The following table gives calculated minimum direct gap, mean nearest-neighbour distance and electron affinity for 10 films that contain lanthanum. The calculations used PBEsol as implemented in the unnamed plane-wave code.

```
crystal,crystal structure,film,minimum direct gap (eV),mean nearest-neighbour distance (Å),electron affinity (eV)
LaOF(0001),R-3m,6.7 Å,4.620,2.410,1.410
La2O3(0001),P-3m1,6.0 Å,4.049,2.406,1.695
LaZnPO(101),P4/nmm,7.3 Å,1.081,2.317,1.840
LaY3O6(11-20),P3m1,7.4 Å,2.959,2.187,1.411
LaBiO4(001),C2/c,10.3 Å,0.682,2.135,5.168
La2ScInO6(010),P2_1/c,8.8 Å,2.850,2.125,2.931
La2MgHfO6(11-20),–,"11 Å, O at the surface",3.880,2.088,2.036
LaRhO3(001),Pnma,5.4 Å,0.310,2.063,4.210
LaSbO4(010),Pbcn,19.4 Å,2.762,2.036,2.559
LaTaSiGeO8(100),I-4m2,6.9 Å,3.087,1.781,4.122
```

Crystals with a larger mean nearest-neighbour distance generally have a smaller electron affinity. One departure from the trend concerns LaBiO4(001) and LaSbO4(010). The mean nearest-neighbour distance is 2.135 Å for LaBiO4(001) and 2.036 Å for LaSbO4(010), while the electron affinity is 5.168 eV and 2.559 eV respectively, so the electron affinity of LaBiO4(001) is larger. The mean nearest-neighbour distance hardly distinguishes LaBiO4(001) from La2ScInO6(010), at 2.135 Å and 2.125 Å, whereas the electron affinity differs clearly: 5.168 eV against 2.931 eV. Of all entries, the largest mean nearest-neighbour distance belongs to LaOF(0001) (2.410 Å) and the smallest mean nearest-neighbour distance to LaTaSiGeO8(100) (1.781 Å).